# Calculated mean nearest-neighbour distance and density of crystals of space group Imm2 that contain phosphorus

For 7 crystals of space group Imm2 that contain phosphorus, the table gives mean nearest-neighbour distance and density. The values come from MACE-MPA-0+D3(BJ) calculations that I run in MACE. Unlike the other columns, the mean atomic mass follows directly from the formula.

| crystal | mean atomic mass (u) | mean nearest-neighbour distance (Å) | density (g/cm³) |
|---|---|---|---|
| TaNbP2 | 84.0 | 2.49 | 9.267 |
| GaIn4As4P | 86.0 | 2.58 | 5.299 |
| Ga3SbP2 | 65.5 | 2.40 | 4.794 |
| P3N5 | 20.4 | 1.67 | 3.690 |
| Al2GaAsP2 | 43.4 | 2.37 | 3.433 |
| Al2InP3 | 43.6 | 2.39 | 3.297 |
| Al2BP3 | 26.3 | 2.11 | 2.566 |

If you sort the table by mean atomic mass, you get the same order as by mean nearest-neighbour distance, without a single exception. The mean nearest-neighbour distance is largest for GaIn4As4P, at 2.58 Å, and smallest for P3N5, at 1.67 Å.